**Calculated band gaps of crystals that contain oxygen**

Calculations with LDA in GPAW 26.7.0 give the band gaps listed below for 12 crystals that contain oxygen. Before these calculations, the structures were relaxed with r2SCAN. The mean atomic mass follows from the chemical formula alone and is not a result of the calculations.

| crystal | structure | band gap (eV) | mean atomic mass (u) |
|---|---|---|---|
| BeO | zinc blende | 7.542 | 12.5 |
| MgO | P4_2/mnm | 3.357 | 20.2 |
| Si2GeO6 | C222 | 4.662 | 25.0 |
| ScAl2GaO6 | R3 | 4.436 | 26.5 |
| Mg3Zn2CdO6 | Cm | 1.506 | 34.3 |
| KLaTi2O6 | P4/mmm | 1.788 | 37.0 |
| GeSnO4 | P321 | 2.222 | 42.6 |
| TiSnO3 | Imma | 0.607 | 42.9 |
| HfTiW2O8 | Cmmm | 0.000 | 60.2 |
| W3GeO8 | Pmmm | 0.000 | 62.7 |
| NbPbO3 | cubic perovskite | 0.000 | 69.6 |
| ScTaPb2O6 | Fm-3m | 2.472 | 73.6 |

As a general tendency, the mean atomic mass is lower where the band gap is larger. One exception concerns ScTaPb2O6 and TiSnO3. The band gap is larger for ScTaPb2O6 (2.472 eV) than for TiSnO3 (0.607 eV), while the mean atomic mass of ScTaPb2O6, at 73.6 u, is higher than that of TiSnO3, at 42.9 u. Separating the 3 crystals that contain titanium from the rest gives a mean band gap of 0.798 eV for the former and 2.911 eV for the latter.

Calculations of this kind do not show whether all of these crystals can be made, and some of them exist only on paper.